## Mean nearest-neighbour distance, electron affinity, minimum direct gap and surface energy in films that contain phosphorus

Using r2SCAN as implemented in VASP, the mean nearest-neighbour distance, electron affinity, minimum direct gap and surface energy were computed for 12 films that contain phosphorus. The table summarizes these values.

```
crystal            crystal structure   film  mean nearest-neighbour distance (Å)  electron affinity (eV)  minimum direct gap (eV)  surface energy (J/m²)
Ga2InP3(110)                  Cmc2_1  7.7 Å                                 2.36                    3.66                     2.23                  0.708
GaInP2(11-20)                   P3m1  8.0 Å                                 2.38                    3.68                     2.13                  0.638
AlP(110)                 zinc blende  7.7 Å                                 2.33                    4.22                     2.13                  1.033
Al2GaInSb2P2(010)                 Cm  4.1 Å                                 2.40                    3.62                     1.95                  0.421
AlGa4P5(11-20)                   R3m  7.7 Å                                 2.33                    4.14                     1.88                  0.932
BP(110)                  zinc blende  9.6 Å                                 1.93                    5.03                     1.79                  2.098
Mg3P2(111)                     Pn-3m  3.5 Å                                 2.42                    2.62                     1.71                  0.599
In5As4P(11-20)                   R3m  8.6 Å                                 2.60                    3.96                     1.24                  0.579
Ga2InAsP2(010)                    Cm  6.0 Å                                 2.39                    4.70                     1.18                  0.806
BaCd2P2(11-20)                 P-3m1  8.9 Å                                 2.72                    2.87                     1.11                  0.671
ZnIn4P4S(11-20)                  R3m  6.2 Å                                 2.45                    4.49                     1.01                  0.707
Ga5As2P3(100)                     C2  4.4 Å                                 2.53                    4.62                     0.50                  1.391
```

In this set, BaCd2P2(11-20) stands at the top in mean nearest-neighbour distance, with 2.72 Å, and BP(110) at the bottom, with 1.93 Å. A larger mean nearest-neighbour distance usually goes together with a smaller minimum direct gap in this table. A case that does not fit is that of GaInP2(11-20) and BP(110). The mean nearest-neighbour distance is 2.38 Å for GaInP2(11-20) and 1.93 Å for BP(110), and the minimum direct gap is 2.13 eV and 1.79 eV, so the crystal with the larger mean nearest-neighbour distance here has the larger minimum direct gap. Little separates Al2GaInSb2P2(010) and Ga2InAsP2(010) in mean nearest-neighbour distance (2.40 Å and 2.39 Å), but their minimum direct gap clearly differs, at 1.95 eV and 1.18 eV respectively.